For 12 crystals of space group Imm2, the table gives the estimated Vickers hardness, density and bulk modulus as obtained from MACE-MPA-0+D3(BJ) calculations carried out with MACE.

| crystal | estimated Vickers hardness (GPa) | density (g/cm³) | bulk modulus (GPa) |
|---|---|---|---|
| AlGa2N3 | 15.53 | 5.2 | 171.4 |
| Ge3Sn3N8 | 15.02 | 7.0 | 202.2 |
| Ga2InN3 | 11.69 | 6.5 | 147.1 |
| Ga2BP3 | 6.74 | 4.0 | 90.0 |
| Al4GaP5 | 6.50 | 2.7 | 98.2 |
| Al4GaAs5 | 5.35 | 4.0 | 87.0 |
| Al3SbAs2 | 4.73 | 4.0 | 77.3 |
| AlGa2SbAs2 | 4.41 | 4.9 | 65.8 |
| In2BP3 | 3.89 | 4.6 | 74.9 |
| GaIn4As5 | 3.32 | 5.4 | 59.0 |
| In5SbAs2P2 | 3.20 | 5.3 | 58.4 |
| In5Sb2As2P | 2.78 | 5.5 | 51.1 |

The estimated Vickers hardness and the bulk modulus go roughly hand in hand: a higher estimated Vickers hardness usually comes with a higher bulk modulus. An exception is found in AlGa2N3 and Ge3Sn3N8, where the crystal with the higher estimated Vickers hardness, AlGa2N3 (15.53 GPa against 15.02 GPa), has the lower bulk modulus, 171.4 GPa against 202.2 GPa. Of the crystals listed, AlGa2N3 has the highest estimated Vickers hardness, 15.53 GPa, and In5Sb2As2P the lowest, 2.78 GPa. If we separate the 3 crystals that contain nitrogen from the others, their mean estimated Vickers hardness is 14.08 GPa against 4.55 GPa.